For 11 crystals that contain molybdenum, we calculated the formation energies with RPA@r2SCAN in VASP, and the results are listed in the table. The structures used here had already been relaxed with another method, r2SCAN. One column is not a result of the calculations at all: the mean atomic mass is given by the formula.

| crystal | structure | formation energy (eV/atom) | mean atomic mass (u) |
|---|---|---|---|
| MoSiC2 | R3m | 0.316 | 37 |
| Cu2Mo | P6/mmm | 0.272 | 74 |
| Ru2WMo | P4/mmm | 0.088 | 120 |
| V2FeMo | Heusler | -0.117 | 63 |
| VMoGe4 | Cmmm | -0.129 | 73 |
| NbPt2Mo5 | P-4m2 | -0.168 | 120 |
| TiAlWMo | P4mm | -0.180 | 89 |
| NiPtMo2 | Pmm2 | -0.184 | 111 |
| WMoN2 | P-6m2 | -0.219 | 77 |
| NbMoN2 | P-6m2 | -0.736 | 54 |
| AlMoO4 | Cmmm | -2.487 | 31 |

If you look for a link between formation energy and mean atomic mass in these data, you will not find a clear one. The highest formation energy in the table belongs to MoSiC2, at 0.316 eV/atom, and the lowest to AlMoO4, at -2.487 eV/atom.